Crystals of space group F-43m and their calculated elastic constant C12, elastic constant C11 and maximum zone-centre phonon frequency without LO shift

Listed below are the calculated elastic constant C12, elastic constant C11 and maximum zone-centre phonon frequency without LO shift of 11 crystals of space group F-43m. The calculations were done with PBE in Quantum ESPRESSO.

\begin{tabular}{lrrr}
\hline
crystal & C12 (GPa) & C11 (GPa) & max. phonon at Γ, no LO shift (cm⁻¹) \\
\hline
RbIO4 & 8 & 10.18 & 810 \\
CsRbSnI6 & 6 & 10.50 & 151 \\
SiGeO4 & 114 & 155.43 & 1125 \\
KAgSnF6 & 24 & 56.50 & 520 \\
CsRbSnCl6 & 7 & 14.28 & 282 \\
SiCO4 & 151 & 234.76 & 1282 \\
ScZnAlPd & 99 & 129.27 & 251 \\
CsRbSnBr6 & 6 & 12.57 & 196 \\
KAgSiF6 & 29 & 57.14 & 666 \\
ZrSiO4 & 94 & 120.68 & 1032 \\
SnSiO4 & 97 & 119.04 & 1065 \\
\hline
\end{tabular}

Among the crystals in the table, SiCO4 has the highest maximum zone-centre phonon frequency without LO shift (1282 cm⁻¹) and CsRbSnI6 has the lowest maximum zone-centre phonon frequency without LO shift (151 cm⁻¹). Looking down the table, one sees that the maximum zone-centre phonon frequency without LO shift mostly follows the elastic constant C12: crystals with a higher elastic constant C12 usually have a higher maximum zone-centre phonon frequency without LO shift. ScZnAlPd is an exception to this trend: its elastic constant C12 is higher than that of RbIO4 (99 GPa against 8 GPa), yet its maximum zone-centre phonon frequency without LO shift is lower (251 cm⁻¹ against 810 cm⁻¹). The series CsRbSnCl6 282 cm⁻¹, CsRbSnBr6 196 cm⁻¹, CsRbSnI6 151 cm⁻¹ differs in a single element, taken from successive rows of one group, and the maximum zone-centre phonon frequency without LO shift drops steadily along it. The 5 crystals that contain oxygen have a mean maximum zone-centre phonon frequency without LO shift of 1063 cm⁻¹, compared with 344 cm⁻¹ for the remaining crystals.